### Calculated ionisation energy and band gap of films with (001) faces

Below are 15 films with (001) faces with their ionisation energy and band gap. I computed every value in GPAW 26.7.0 at the PBE0@PBE level. All structures come from an earlier relaxation with PBE, and I used them as they were.

| crystal | crystal structure | film | ionisation energy (eV) | band gap (eV) |
|---|---|---|---|---|
| MgF2(001) | rutile | 6.2 Å | 10.591 | 9.14 |
| GeO2(001) | – | 11 Å, O at the surface | 9.941 | 4.64 |
| SiO2(001) | P4_12_12 | 7.1 Å | 9.918 | 6.22 |
| AlPO4(001) | P2_1 | 9.0 Å | 9.543 | 6.43 |
| ZrO2(001) | P2_1/c | 5.3 Å | 8.662 | 6.58 |
| TaAlO4(001) | C2/m | 18.6 Å | 8.543 | 6.47 |
| HfSnO4(001) | P2_1/c | 10.8 Å | 8.388 | 4.67 |
| Mg3Zn2O5(001) | Immm | 22.7 Å | 7.559 | 3.64 |
| TaNO(001) | P2_1/c | 5.2 Å | 7.490 | 3.75 |
| AgCl(001) | rock salt | 8.4 Å | 7.134 | 3.38 |
| MgHf2O5(001) | Cmcm | 15.7 Å | 7.105 | 5.93 |
| SnS2(001) | Fd-3m | 7.9 Å | 7.028 | 2.56 |
| TlBr(001) | rock salt | 6.8 Å | 6.537 | 4.60 |
| PbSe(001) | rock salt | 12.4 Å | 5.150 | 2.03 |
| SiGe6(001) | C2/m | 9.2 Å, H-capped | 5.058 | 2.01 |

I see a tendency for crystals with a higher ionisation energy to have a larger band gap too, with some exceptions. Compare GeO2(001) with TaAlO4(001). With 9.941 eV against 8.543 eV, GeO2(001) has a higher ionisation energy, yet its band gap of 4.64 eV is smaller than the 6.47 eV of TaAlO4(001).

The tendency likewise fails for Mg3Zn2O5(001) against MgHf2O5(001). The ionisation energy is higher for Mg3Zn2O5(001) (7.559 eV) than for MgHf2O5(001) (7.105 eV), while the band gap is smaller for Mg3Zn2O5(001) (3.64 eV) than for MgHf2O5(001) (5.93 eV). I find the largest band gap for MgF2(001) (9.14 eV) and the smallest band gap for SiGe6(001) (2.01 eV).